Calculated values of formation energy, density and band gap across crystals that contain barium

The table lists the formation energy, density and band gap of 8 crystals that contain barium. We calculate all values with PBEsol in GPAW 26.7.0.

```
crystal     structure  formation energy (eV/atom)  density (g/cm³)  band gap (eV)
BaPd2Bi2       P4/mmm                       -0.50             9.55           0.00
Ba3SrNb2O9      P-3m1                       -2.98             5.93           3.02
BaTl2        P6_3/mmc                       -0.46             9.18           0.00
BaSrTi2O6        I4mm                       -3.20             5.62           1.83
Ba3Zr2TiO9     P4/mmm                       -3.30             6.23           1.86
Ba2TaSbO6      P4/mmm                       -2.51             7.49           0.00
BaMgF4           R-3m                       -3.48             4.47           5.33
BaHf2PbO6        Pmm2                       -2.98             9.21           3.48
```

The density and the formation energy follow a common trend: where the density is higher, the formation energy is usually higher too. One exception is BaHf2PbO6: its density is higher than that of Ba2TaSbO6 (9.21 g/cm³ against 7.49 g/cm³), yet its formation energy is lower (-2.98 eV/atom against -2.51 eV/atom). The formation energy separates BaTl2 (-0.46 eV/atom) from BaHf2PbO6 (-2.98 eV/atom), even though their density nearly matches (9.18 g/cm³ and 9.21 g/cm³).